Crystals of three elements: formation energy, electronic permittivity and Poisson's ratio

For 11 crystals of three elements, the formation energy, electronic permittivity and Poisson's ratio were calculated with PBE using VASP. The results are collected in the following table. The mean atomic mass listed in the table is not a calculated result. It follows directly from the chemical formula.

```
crystal          structure  mean atomic mass (u)  formation energy (eV/atom)  electronic relative permittivity  Poisson's ratio
Ag4Br3Cl             Pm-3m                 88.33                      -0.398                             5.634           0.4021
Al2AsP                 R3m                 39.96                      -0.550                             8.787           0.2570
Al3InN4              P-43m                 31.47                      -0.960                             5.354           0.2649
MgZnSe2               P3m1                 61.91                      -0.966                             5.868           0.3265
Sc4InN5               I4/m                 36.47                      -1.442                             9.956           0.2184
NaSbO2                C2/c                 44.19                      -1.518                             4.339           0.2529
ZnSiO3                C2/m                 28.29                      -2.055                             3.751           0.3373
SrSnO3    cubic perovskite                 50.87                      -2.176                             4.423           0.2436
Sc3AlO6                 R3                 25.78                      -3.359                             4.503           0.2906
Sr3PbF8              Pm-3m                 51.84                      -3.555                             2.474           0.3075
BaSrF4                R-3m                 50.16                      -3.888                             2.276           0.3068
```

A higher formation energy generally goes together with a higher electronic permittivity in this table. Ag4Br3Cl and Sc4InN5 run against this tendency. Ag4Br3Cl has the higher formation energy of the two (-0.398 eV/atom against -1.442 eV/atom), yet its electronic permittivity is lower (5.634 against 9.956). Another exception concerns NaSbO2 and Sc3AlO6. Of the two, NaSbO2 has the higher formation energy, -1.518 eV/atom as opposed to -3.359 eV/atom. Its electronic permittivity, however, is lower than that of Sc3AlO6, at 4.339 against 4.503. Taking the 3 crystals that contain strontium as a group gives a mean electronic permittivity of 3.058, compared with 6.024 for the rest of the table. Sc4InN5 shows the highest electronic permittivity, 9.956, whereas BaSrF4 shows the lowest, 2.276.